For 9 crystals that contain magnesium, the bulk modulus and transverse speed of sound were calculated with LDA using SIESTA 5.4.2, and the results are collected in the table below.

```
crystal	structure	bulk modulus (GPa)	transverse speed of sound (km/s)
Mg3Sb	Cu3Au type	49.47	2.30
Mg2SiGeO6	C2/m	201.51	4.78
Mg2AsBr	R3m	30.23	1.75
MgZnPI	P3m1	36.67	1.45
SrMg2Bi2	P-3m1	40.18	2.08
MgCdSe2	P-4m2	54.30	1.81
Mg5TeSe4	I-4m2	50.44	2.15
MgCu2SiS4	I-42m	88.91	2.89
BaMg2Bi2	P-3m1	39.95	2.00
```

- Among these crystals, the bulk modulus is highest for Mg2SiGeO6 (201.51 GPa) and lowest for Mg2AsBr (30.23 GPa).
- Crystals with a higher transverse speed of sound tend to have a higher bulk modulus as well, although the relation is not strict.
- The tendency does not hold for Mg3Sb and MgCdSe2. The transverse speed of sound is 2.30 km/s for Mg3Sb and 1.81 km/s for MgCdSe2, but the bulk modulus of Mg3Sb, 49.47 GPa, is lower than the 54.30 GPa of MgCdSe2.